### Calculated longitudinal speed of sound, mean nearest-neighbour distance, elastic constant C11 and elastic constant C33 of crystals that contain vanadium

The table below gives longitudinal speed of sound, mean nearest-neighbour distance, elastic constant C11 and elastic constant C33 for 8 crystals that contain vanadium, calculated with PET-OMat-S using UPET.

<table>
<tr><th>crystal</th><th>structure</th><th>longitudinal speed of sound (km/s)</th><th>mean nearest-neighbour distance (Å)</th><th>C11 (GPa)</th><th>C33 (GPa)</th></tr>
<tr><td>Li2NbVO6</td><td>R3</td><td>6.1</td><td>1.872</td><td>171.7</td><td>188</td></tr>
<tr><td>Y3VO6</td><td>P-62m</td><td>6.0</td><td>2.074</td><td>139.1</td><td>253</td></tr>
<tr><td>Ti2VCN2</td><td>I4mm</td><td>9.6</td><td>2.079</td><td>490.8</td><td>510</td></tr>
<tr><td>VIn3O6</td><td>R3</td><td>6.1</td><td>2.101</td><td>263.3</td><td>210</td></tr>
<tr><td>VPtSi</td><td>P-62m</td><td>5.2</td><td>2.451</td><td>292.4</td><td>225</td></tr>
<tr><td>VSn3S8</td><td>R-3m</td><td>4.2</td><td>2.489</td><td>66.1</td><td>86</td></tr>
<tr><td>VMnSbAs</td><td>P3m1</td><td>4.1</td><td>2.576</td><td>85.8</td><td>132</td></tr>
<tr><td>LuVHg</td><td>I4mm</td><td>3.1</td><td>2.978</td><td>87.5</td><td>91</td></tr>
</table>

- The mean nearest-neighbour distance ranges from 1.872 Å for Li2NbVO6 to 2.978 Å for LuVHg.
- The mean nearest-neighbour distance and the longitudinal speed of sound mostly move in opposite directions: a larger mean nearest-neighbour distance usually comes with a lower longitudinal speed of sound.
- Ti2VCN2 and Li2NbVO6 go against this tendency. Ti2VCN2 has the larger mean nearest-neighbour distance of the two (2.079 Å against 1.872 Å), yet its longitudinal speed of sound (9.6 km/s) is higher than that of Li2NbVO6 (6.1 km/s).
- A nearly equal mean nearest-neighbour distance does not mean a similar longitudinal speed of sound. Ti2VCN2 has 2.079 Å and 9.6 km/s, VIn3O6 has 2.101 Å and 6.1 km/s.